Worked example: surface energy and mean nearest-neighbour distance of films with (100) faces

The table below lists the surface energy and mean nearest-neighbour distance of 9 films with (100) faces, all calculated with PET-OMAD-S in UPET.

```
crystal         crystal structure   film  surface energy (J/m²)  mean nearest-neighbour distance (Å)
In3SbAs2(100)                Imm2  8.9 Å                  0.466                                2.660
GePbSeS(100)               Pmn2_1  4.1 Å                  0.272                                2.646
Al2Ga3Sb5(100)               Imm2  8.7 Å                  0.552                                2.644
ZrPtGe2(100)               Pmn2_1  8.2 Å                  1.373                                2.579
MgCd4Se4S(100)               Imm2  4.3 Å                  0.332                                2.510
NiPtSi2(100)               Pmn2_1  7.0 Å                  1.850                                2.301
CuBiSeO(100)               P4/nmm  5.8 Å                  0.609                                2.280
Ta2Nb3WC6(100)               C2/m  4.7 Å                  3.279                                2.150
ZnSb2O6(100)             P4_2/mnm  4.7 Å                  1.124                                1.930
```

The mean nearest-neighbour distance is largest for In3SbAs2(100), at 2.660 Å, and smallest for ZnSb2O6(100), at 1.930 Å. Compare the mean nearest-neighbour distance with the surface energy: where the first is larger, the second is usually lower. Al2Ga3Sb5(100) and MgCd4Se4S(100) go against this. The mean nearest-neighbour distance is larger for Al2Ga3Sb5(100) (2.644 Å) than for MgCd4Se4S(100) (2.510 Å), whereas the surface energy of Al2Ga3Sb5(100), 0.552 J/m², is higher than that of MgCd4Se4S(100), 0.332 J/m².